In the table below, 9 sheets that contain tellurium are listed together with their ionisation energy and electron affinity, which were calculated with HSE06 using VASP 6.6.1. Relaxation of the crystal structures had been carried out with PBE+D3(BJ) in advance.

```
crystal,form,ionisation energy (eV),electron affinity (eV)
GaInTe2,2 layers,5.3,3.833
InCuTe2,5 layers,4.8,3.892
As2Te3,single layer,5.1,4.036
Sb2Te3,single layer,5.1,4.094
BiSbTe3,single layer,5.4,4.168
ZnPTe3,2 layers,5.2,4.227
Bi2Te3,single layer,5.7,4.229
Sb2TeSe2,2 layers,5.3,4.629
InSbTe2Se,single layer,5.8,4.750
```

Crystals with a larger electron affinity mostly have a higher ionisation energy as well. This does not hold for Sb2Te3 and GaInTe2. The electron affinity of Sb2Te3 is larger (4.094 eV against 3.833 eV), but its ionisation energy is lower (5.1 eV against 5.3 eV).